Change in volume per atom and distance to the site's neighbours for a set of point defects in crystals that contain aluminium

Values of change in volume per atom and distance to the site's neighbours for 9 point defects in crystals that contain aluminium are given below. They were calculated with MACE at the MACE-MPA-0 level.

```
crystal       crystal structure                      defect  change in volume (%)  mean distance to neighbours (Å)
ZnAl2O4                  spinel                    12.5% Si                 -1.71                           1.8308
LaAlO3                     R-3c                    7.14% Ni                  0.99                           2.0312
Al2Ga3InN6                   Cm                    16.7% Mn                  0.91                           2.0329
Cr2AlC                 P6_3/mmc                       25% V                  2.77                           2.0336
Al3Ga4As7                   R3m  Cd-doped, cell of 42 atoms                  1.54                           2.6443
Al13Os4                    C2/m                    7.69% Ga                  0.24                           2.7467
Al3Cu2                     R-3m                    12.5% Au                  2.10                           2.7570
Al2In3Sb3As2                R3m                    16.7% Sn                 -0.35                           2.8134
TiAl3                Cu3Au type  Hf-doped, cell of 32 atoms                  1.22                           2.8490
```

For these crystals, the distance to the site's neighbours and the change in volume per atom appear unrelated. The change in volume per atom ranges from -1.71 % for ZnAl2O4 with 12.5% Si to 2.77 % for Cr2AlC with 25% V. Compare Al2Ga3InN6 with 16.7% Mn (distance to the site's neighbours 2.0329 Å, change in volume per atom 0.91 %) with Cr2AlC with 25% V (distance to the site's neighbours 2.0336 Å, change in volume per atom 2.77 %). The distances to the site's neighbours are close, the changes in volume per atom clearly differ.